**Table of density of states near the Fermi level and substitution energy for vanadium-doped crystals**

We calculate the density of states near the Fermi level and substitution energy of 15 vanadium-doped crystals with PBEsol, using VASP 6.6.1, and collect the results in the table below.

```
crystal,crystal structure,defect,DOS within 0.4 eV of the Fermi level (states/eV per atom),substitution energy (eV)
W4Si5Ge3,Cm,"V-doped, cell of 36 atoms",0.20,-0.638
W,Pm-3n,"V-doped, cell of 32 atoms",0.44,-0.119
ZrHfMo4,F-43m,"V-doped, cell of 24 atoms",0.64,1.575
NbWSi3C5,P3m1,"V-doped, cell of 40 atoms",0.32,-0.158
Ta2C,CdI2 type,"V-doped, cell of 27 atoms",0.32,0.495
TaRu3,Cu3Au type,"V-doped, cell of 32 atoms",1.08,0.476
TiReSi,P-62m,"V-doped, cell of 27 atoms",0.42,0.536
TaWSi4,Cmmm,"V-doped, cell of 36 atoms",0.26,-0.058
ZrHfTi2N4,I-4m2,"V-doped, cell of 32 atoms",0.41,1.669
Zr2Ta5C7,C2/m,"V-doped, cell of 28 atoms",0.32,0.904
TaWS4,–,"V-doped, sheet, cell of 36 atoms",0.42,0.515
ZrTi5,P-6m2,"V-doped, cell of 24 atoms",1.27,0.426
TaNbC2,P-6m2,"V-doped, cell of 36 atoms",0.75,0.425
ZrTiNbN3,I4mm,"V-doped, cell of 30 atoms",0.42,1.647
Ru,fcc,"V-doped, cell of 27 atoms",1.08,-0.402
```

The table places V-doped ZrHfTi2N4 at one end of the substitution energy range, with 1.669 eV, and V-doped W4Si5Ge3 at the other, with −0.638 eV. Across the table, density of states near the Fermi level and substitution energy vary without a clear pattern between them. Averaging the substitution energy gives 1.244 eV over the 5 crystals that contain zirconium and 0.107 eV over the others.

The defects are neutral, and their energies refer to atoms exchanged with the pure elements.